The table below lists the lattice parameter c and mean nearest-neighbour distance of 7 crystals of the NiAs type that contain tellurium, calculated with LDA in SIESTA 5.4.2.

\begin{tabular}{lrr}
\hline
crystal & c (Å) & mean nearest-neighbour distance (Å) \\
\hline
PtTe & 5.525 & 2.782 \\
NiTe & 5.141 & 2.599 \\
InTe & 7.531 & 3.087 \\
MgTe & 6.786 & 2.949 \\
GaTe & 7.064 & 2.916 \\
PdTe & 5.562 & 2.778 \\
PbTe & 7.850 & 3.228 \\
\hline
\end{tabular}

The largest mean nearest-neighbour distance in the table belongs to PbTe, at 3.228 Å, while the smallest is that of NiTe, at 2.599 Å. The mean nearest-neighbour distance and the lattice parameter c tend to increase together: crystals with a larger mean nearest-neighbour distance mostly show a larger lattice parameter c. PtTe departs from this tendency: its mean nearest-neighbour distance is larger than that of PdTe (2.782 Å against 2.778 Å), yet its lattice parameter c is smaller (5.525 Å against 5.562 Å). The mean nearest-neighbour distance increases monotonically along NiTe 2.599 Å, PdTe 2.778 Å, PtTe 2.782 Å, a series in which one element descends a group of the periodic table.